**Work function and density of states near the Fermi level of films that contain germanium**

Below you will find 19 films that contain germanium with their work function and density of states near the Fermi level, all of them computed with LDA in VASP 6.6.1. The crystal structures were relaxed beforehand with a different method, PBE.

| crystal | crystal structure | film | work function (eV) | DOS within 0.2 eV of the Fermi level (states/eV per atom) |
|---|---|---|---|---|
| GeSnH(10-10) | – | 8 Å, H-capped, H at the surface | 4.513 | 0.05 |
| Si5Ge3C2(100) | I-4m2 | 7.1 Å | 4.795 | 0.22 |
| LiInAgGe(110) | – | 9 Å, In at the surface | 3.923 | 0.28 |
| NiPtSiGe(110) | P4mm | 4.8 Å | 5.067 | 0.28 |
| LiAg2Ge(110) | – | 9 Å, Ag at the surface | 4.500 | 0.34 |
| Pd2SiGe(100) | Pmn2_1 | 5.2 Å | 4.810 | 0.37 |
| W3Si5Ge(010) | Fmm2 | 20.7 Å | 4.616 | 0.40 |
| CoNiSiGe(100) | P2_1 | 13.7 Å | 4.861 | 0.55 |
| Ni2SiGe(010) | Pmc2_1 | 5.7 Å | 4.714 | 0.64 |
| WSiGe(010) | Pmmn | 12.1 Å | 4.692 | 0.66 |
| TiMoSi2Ge2(110) | F222 | 6.3 Å | 4.505 | 0.67 |
| V2WGe6(001) | C222 | 19.9 Å | 4.642 | 0.73 |
| CoCuSiGe(010) | Pmn2_1 | 5.6 Å | 5.062 | 0.73 |
| Mn2SiGe(100) | P2_1 | 13.8 Å | 4.576 | 0.75 |
| MoSiGe(110) | I4mm | 4.6 Å | 4.520 | 0.77 |
| TiSiGe(010) | Imm2 | 5.2 Å | 4.466 | 0.79 |
| ZrTiGe2(11-20) | R-3m | 7.6 Å | 4.605 | 0.81 |
| Ta2NbGe6(001) | C222 | 6.8 Å | 4.639 | 0.96 |
| FeGe(001) | P2_13 | 9.3 Å | 4.698 | 1.05 |

Knowing the work function of one of these crystals doesn't tell you much about its density of states near the Fermi level.